For 12 point defects in crystals that contain silver, the distance to the site's neighbours and change in volume per atom given here were calculated with SevenNet-0, using SevenNet.

```
crystal     crystal structure                                                                defect  mean distance to neighbours (Å)  change in volume (%)
AgPtBi2                 P-3m1                                            Si-doped, cell of 36 atoms                           2.5644                -1.556
YAgO2                P6_3/mmc  Hg-doped, +1.2% biaxial strain in the (0001) plane, cell of 32 atoms                           2.0523                 0.303
SrAgSeF                P4/nmm                                                                25% As                           2.6956                 0.321
Zr3Ag                  P4/mmm                       8.33% Sc, −1% biaxial strain in the (001) plane                           3.1334                 0.611
Ag2HgSiS4               I-42m                                            Sb-doped, cell of 32 atoms                           2.6838                 0.990
InAgS2                  I-42d                                            Hg-doped, cell of 32 atoms                           2.6362                 1.145
Al4Ag3                    R3m                                            Hg-doped, cell of 28 atoms                           2.9451                 1.580
Li2AgF4                  C2/c                                                              12.5% Mg                           2.0132                 1.648
Al2Cu2Ag                  R3m                                            Hg-doped, cell of 35 atoms                           2.9141                 2.005
Ag3AsS4                Pmn2_1                                                                25% Bi                           2.5734                 2.129
Cd2Ag3BiO6               C2/m                                             S-doped, cell of 36 atoms                           2.5174                 2.450
K2AgAs                   Cmcm                                                                25% Sn                           2.7174                 4.070
```

In this table, the change in volume per atom and the distance to the site's neighbours show no clear relation to each other. At 4.070 %, the change in volume per atom of K2AgAs with 25% Sn is the largest listed here. The smallest value, -1.556 %, is that of Si-doped AgPtBi2.